The table summarizes the substitution energy and change in volume per atom computed for 13 indium-doped crystals, using the MACE-MPA-0+D3(BJ) method as implemented in MACE 0.3.16.

| crystal | crystal structure | defect | substitution energy (eV) | change in volume (%) |
|---|---|---|---|---|
| Zn2CdHgSe2S2 | Pm | In-doped, cell of 32 atoms | -0.639 | -0.32 |
| ZnHg2Te3 | C2 | In-doped, cell of 24 atoms | -0.429 | -0.26 |
| TiSn3Se8 | P-3m1 | In-doped, cell of 36 atoms | 0.220 | -0.86 |
| BaSi2 | P4_332 | In-doped, cell of 24 atoms | 0.317 | 2.58 |
| Al4GaSb2As3 | Imm2 | In-doped, cell of 30 atoms | 0.412 | 1.47 |
| ZnTe | zinc blende | In-doped, cell of 32 atoms | 0.436 | 0.46 |
| MgZnTe2 | R3m | In-doped, cell of 28 atoms | 0.452 | 0.12 |
| SiGe | R-3m | In-doped, cell of 28 atoms | 0.937 | 2.18 |
| Si3Ge3N8 | P-6 | In-doped, cell of 28 atoms | 2.635 | 3.13 |
| W4Se7S | P3m1 | In-doped, cell of 36 atoms | 3.232 | 0.83 |
| MgO | wurtzite | In-doped, cell of 36 atoms | 3.384 | 2.37 |
| SiC | wurtzite | In-doped, −0.75% biaxial strain in the (0001) plane, cell of 36 atoms | 3.600 | 1.12 |
| MgZnAl4O8 | F-43m | In-doped, cell of 28 atoms | 4.642 | 4.34 |

Crystals with a higher substitution energy tend to show a larger change in volume per atom as well. An exception is provided by In-doped W4Se7S and In-doped BaSi2: In-doped W4Se7S has the higher substitution energy (3.232 eV against 0.317 eV), yet its change in volume per atom is smaller (0.83 % against 2.58 %). A mean change in volume per atom of -0.12 % is found for the 3 crystals that contain selenium, and of 1.75 % for the others. The upper end of the change in volume per atom range is occupied by In-doped MgZnAl4O8 (4.34 %) and the lower end by In-doped TiSn3Se8 (-0.86 %).